Here are bulk modulus, minimum optical phonon frequency and mean nearest-neighbour distance of 8 crystals that contain platinum. Every number comes from a MACE-MPA-0 calculation in MACE 0.3.16.

| crystal | bulk modulus (GPa) | min. optical phonon at Γ (cm⁻¹) | mean nearest-neighbour distance (Å) |
|---|---|---|---|
| PtIrRu2Si4 (Pm) | 192.0 | 80.1 | 2.431 |
| NbPt4MoSi6 (Pm) | 184.4 | 46.9 | 2.453 |
| MnCoPdPt (Pmmm) | 176.3 | 105.7 | 2.689 |
| Al4Ni3Pt (Pm) | 158.5 | 97.2 | 2.446 |
| NiPtRuSi6 (Imm2) | 154.0 | 61.6 | 2.397 |
| LiAlPtSn (F-43m) | 87.4 | 90.8 | 2.783 |
| PtSn2 (fluorite) | 83.6 | 108.9 | 2.840 |
| InPtSn (Pmmn) | 83.6 | 39.3 | 2.799 |

As bulk modulus goes up, mean nearest-neighbour distance mostly goes down: entries with a higher bulk modulus usually show a smaller mean nearest-neighbour distance. NbPt4MoSi6 goes against this: its bulk modulus is higher than that of NiPtRuSi6 (184.4 GPa against 154.0 GPa), yet its mean nearest-neighbour distance is larger (2.453 Å against 2.397 Å).